**Crystals that contain tin and their calculated formation energy and maximum zone-centre phonon frequency without LO shift**

The entries in the table are the formation energy and maximum zone-centre phonon frequency without LO shift of 11 crystals that contain tin, computed with HSE06 in the unnamed code. The mean atomic mass is simply obtained from the formula, whereas the other values come from the calculations.

```
crystal       structure  formation energy (eV/atom)  mean atomic mass (u)  max. phonon at Γ, no LO shift (cm⁻¹)
InNiSn     half-Heusler                       -0.24                 97.41                                   179
MgSn2P2            R-3m                       -0.22                 64.73                                   286
In7Au4Sn          P-43m                       -0.25                142.53                                   146
MgSnAsP             R3m                       -0.35                 62.23                                   382
CuAu2Sn3           R-3c                       -0.09                135.60                                   201
Ni5Sn               R32                        0.05                 68.70                                   268
MgSn2Bi2           R-3m                        0.00                135.94                                   157
PtSn          NiAs type                       -0.71                156.90                                   192
NiAuSn4          P4/mmm                       -0.09                121.75                                   163
SiGeSn2O8         I-4m2                       -1.83                 38.84                                   973
InAuSn     half-Heusler                       -0.18                143.50                                   113
```

The maximum zone-centre phonon frequency without LO shift ranges from 113 cm⁻¹ for InAuSn to 973 cm⁻¹ for SiGeSn2O8. On the whole, the maximum zone-centre phonon frequency without LO shift is lower where the mean atomic mass is higher.

An exception is found in PtSn and MgSn2Bi2, where the crystal with the higher mean atomic mass, PtSn (156.90 u against 135.94 u), has the higher maximum zone-centre phonon frequency without LO shift, 192 cm⁻¹ against 157 cm⁻¹. One more exception involves CuAu2Sn3 and InNiSn. If we compare the two, the mean atomic mass of CuAu2Sn3 is higher, 135.60 u against 97.41 u. Its maximum zone-centre phonon frequency without LO shift, however, is higher: 201 cm⁻¹ for CuAu2Sn3 and 179 cm⁻¹ for InNiSn.